Crystals of space group P4mm: calculated volume per atom and formation energy

The volume per atom and formation energy in this table belong to 10 crystals of space group P4mm and result from calculations with PBEsol in GPAW 26.7.0.

| crystal | volume per atom (Å³) | formation energy (eV/atom) |
|---|---|---|
| SrCaTi2O6 | 11.691 | −3.1999 |
| CaTi2SnO6 | 12.338 | −2.7443 |
| Mg2ZnCdO4 | 10.545 | −1.9145 |
| TiAlNiRu | 13.161 | −0.6581 |
| NaTi2PC | 18.628 | −0.3914 |
| TiMoGe2 | 15.208 | −0.3678 |
| CoRuSiGe | 12.728 | −0.2606 |
| Ge2Sn2Te2SeS | 26.389 | −0.2437 |
| Al9AgIrRu | 14.907 | −0.2406 |
| Sc2CuAg | 18.310 | −0.1579 |

The formation energy ranges from −3.1999 eV/atom for SrCaTi2O6 up to −0.1579 eV/atom for Sc2CuAg. As the formation energy rises, the volume per atom tends to rise too. Al9AgIrRu and NaTi2PC go against the tendency. The formation energy of Al9AgIrRu is higher (−0.2406 eV/atom, compared with −0.3914 eV/atom), and still its volume per atom is smaller: 14.907 Å³ compared with 18.628 Å³. Compare Ge2Sn2Te2SeS with Al9AgIrRu. Their formation energies almost match, at −0.2437 eV/atom and −0.2406 eV/atom, while their volumes per atom differ clearly, at 26.389 Å³ and 14.907 Å³. The mean formation energy is −2.6196 eV/atom for the 3 crystals that contain oxygen and −0.3314 eV/atom for the rest.